For this exercise I calculated the mean nearest-neighbour distances of 16 crystals that contain germanium with PBEsol, running VASP, and collected the results in the table below. The mean atomic mass column is taken from the formula, not from the calculations.

```
crystal,structure,mean atomic mass (u),mean nearest-neighbour distance (Å)
Ge2Te6C,C222,102.54,2.402
Ni4Pt3SiGe3,P3m1,96.91,2.417
NiIrSiGe,Pmn2_1,87.91,2.365
Ni2PdPtSi2Ge2,Pm,77.54,2.346
Ge5Sn2C,P3m1,76.57,2.379
Ge2TeS,R-3m,76.23,2.764
TaSi2Ge3,P3m1,75.83,2.421
Zr3Ti2Ge3,P6_3/mcm,73.41,2.708
Si5Ge2Sn5,Pmm2,73.27,2.527
GeSn5N8,R-3m,55.59,2.080
GeSnC2,Cm,53.84,2.023
WGeO4,R-3m,53.41,1.773
Zn2Ge2C3,R3m,44.58,1.982
GeSnO4,P2_1/c,42.56,1.919
Si3Ge3P8,Pm,39.28,2.268
SrGe2O5,P-1,39.11,1.869
```

On the whole, mean atomic mass rises with mean nearest-neighbour distance in this table, though not in every case. Among the exceptions I count Ge2TeS and Ge2Te6C. Here the crystal with the larger mean nearest-neighbour distance, Ge2TeS (2.764 Å against 2.402 Å), has the lower mean atomic mass (76.23 u against 102.54 u).

Zr3Ti2Ge3 and NiIrSiGe do not follow the tendency either: Zr3Ti2Ge3 has the larger mean nearest-neighbour distance (2.708 Å against 2.365 Å), yet its mean atomic mass is lower (73.41 u against 87.91 u). The mean nearest-neighbour distance ranges from 1.773 Å for WGeO4 up to 2.764 Å for Ge2TeS.